# Table of change in volume per atom and distance to the site's neighbours for point defects in crystals that contain vanadium

For this exercise we computed the change in volume per atom and distance to the site's neighbours of 9 point defects in crystals that contain vanadium with PBE+D3(BJ), using GPAW 26.7.0, and collected the results in the following table.

```
crystal,crystal structure,defect,change in volume (%),mean distance to neighbours (Å)
TaVSe4,P-6m2,"25% Sb, −0.8% biaxial strain in the (0001) plane",4.2,2.8310
VSbSe4,P-6m2,"W-doped, cell of 24 atoms",-0.2,2.5514
TiVSe2S2,P3m1,25% Cl,0.9,2.4976
VW3Se4S4,P-6m2,25% I,3.2,2.8270
V2SeS3,P3m1,"Te-doped, cell of 24 atoms",3.6,2.6704
VPBr,P6_3mc,"Se-doped, cell of 24 atoms",-1.1,2.5090
VMoS4,P-6m2,25% As,1.2,2.6517
VMoTe2S2,P-6m2,25% As,1.2,2.5469
VWS4,P-6m2,"As-doped, cell of 24 atoms",0.2,2.5032
```

There is a general tendency in the table for the change in volume per atom to increase as the distance to the site's neighbours increases. Not every pair follows the trend. Compare W-doped VSbSe4 and TiVSe2S2 with 25% Cl: the distance to the site's neighbours is 2.5514 Å for W-doped VSbSe4 and 2.4976 Å for TiVSe2S2 with 25% Cl, while the change in volume per atom is -0.2 % and 0.9 %, so here the change in volume per atom is smaller for the crystal whose distance to the site's neighbours is larger.